Formation energy and volume per atom of crystals that contain copper

Calculated formation energy and volume per atom for 7 crystals that contain copper (PBE, SIESTA). The mean atomic mass is not a calculated result but follows from the formula.

```
crystal            formation energy (eV/atom)  mean atomic mass (u)  volume per atom (Å³)
InCuAu2Bi (P3m1)                         0.04                   156                 21.95
CuAuSnBi (Pmm2)                          0.06                   147                 23.24
ZnCuSe2 (R3m)                           −0.29                    72                 23.05
MgCu4Sn (F-43m)                         −0.13                    66                 14.81
Al2CuAg (P-3m1)                          0.07                    56                 17.61
ZrAl2Cu (P4/nmm)                        −0.33                    52                 16.83
LiCuSi2B2 (P-3m1)                        0.16                    25                 12.70
```

Range of volume per atom: from 12.70 Å³ for LiCuSi2B2 up to 23.24 Å³ for CuAuSnBi. On the whole, crystals with a larger volume per atom also have a higher mean atomic mass, though not without exception. The trend fails for CuAuSnBi and InCuAu2Bi. Although the volume per atom of CuAuSnBi is larger (23.24 Å³, against 21.95 Å³), its mean atomic mass is lower, at 147 u against 156 u. Matching volume per atom does not mean matching mean atomic mass here. CuAuSnBi (23.24 Å³) has a mean atomic mass of 147 u, ZnCuSe2 (23.05 Å³) one of 72 u.

Bear in mind that some of these crystals exist only on paper. Calculations like these do not show whether they can be made.